Mean nearest-neighbour distance, electron affinity and ionisation energy computed for sheets that contain iron

For 7 sheets that contain iron, the table gives the mean nearest-neighbour distance, electron affinity and ionisation energy as calculated in VASP at the rev-vdW-DF2 level.

```
crystal            form  mean nearest-neighbour distance (Å)  electron affinity (eV)  ionisation energy (eV)
FeBr3          2 layers                                 2.53                     6.5                    6.55
CrFeBr6        2 layers                                 2.51                     6.4                    6.50
FePTe3     single layer                                 2.48                     4.9                    4.93
ScFeCl6    single layer                                 2.41                     6.9                    7.52
FeCl3      single layer                                 2.39                     7.0                    7.23
FeCoP2S6   single layer                                 2.11                     5.2                    5.29
FeTe2C2N2  single layer                                 1.53                     3.7                    4.62
```

The electron affinity ranges from 3.7 eV for FeTe2C2N2 to 7.0 eV for FeCl3. Compared pair by pair, the crystal whose ionisation energy is higher usually has the larger electron affinity too. The tendency does not hold for ScFeCl6 and FeCl3. Although ScFeCl6 has a higher ionisation energy (7.52 eV against 7.23 eV), its electron affinity of 6.9 eV is smaller than the 7.0 eV of FeCl3.